Using VASP 6.6.1 with PBEsol, the change in volume per atom and density of states near the Fermi level were calculated for 9 point defects in crystals that contain cobalt, and the table below gives the values.

| crystal | crystal structure | defect | change in volume (%) | DOS within 0.4 eV of the Fermi level (states/eV per atom) |
|---|---|---|---|---|
| YCo5 | P6/mmm | 3.33% Ni | 0.0 | 1.4 |
| TiCo2 | cubic Laves | 25% Zr | 3.1 | 1.4 |
| GaCo3 | P6_3/mmc | Al-doped, cell of 24 atoms | -0.1 | 1.3 |
| Co | fcc | C-doped, cell of 27 atoms | 0.3 | 1.1 |
| V3Co | Pm-3n | 12.5% Ga | 1.1 | 1.0 |
| Al2CoRu | R-3m | 6.25% Sn | 1.7 | 0.6 |
| Al10CoMo | R-3 | 2.5% Zn | -0.3 | 0.4 |
| Co3NiSi4 | R3 | 6.25% Al | 0.6 | 0.3 |
| CoNi2Si6 | I4/mmm | Ga-doped, cell of 36 atoms | 0.3 | 0.2 |

Here, density of states near the Fermi level and change in volume per atom vary without any clear connection between them. TiCo2 with 25% Zr has the largest change in volume per atom in the table, 3.1 %, and Al10CoMo with 2.5% Zn the smallest change in volume per atom, -0.3 %.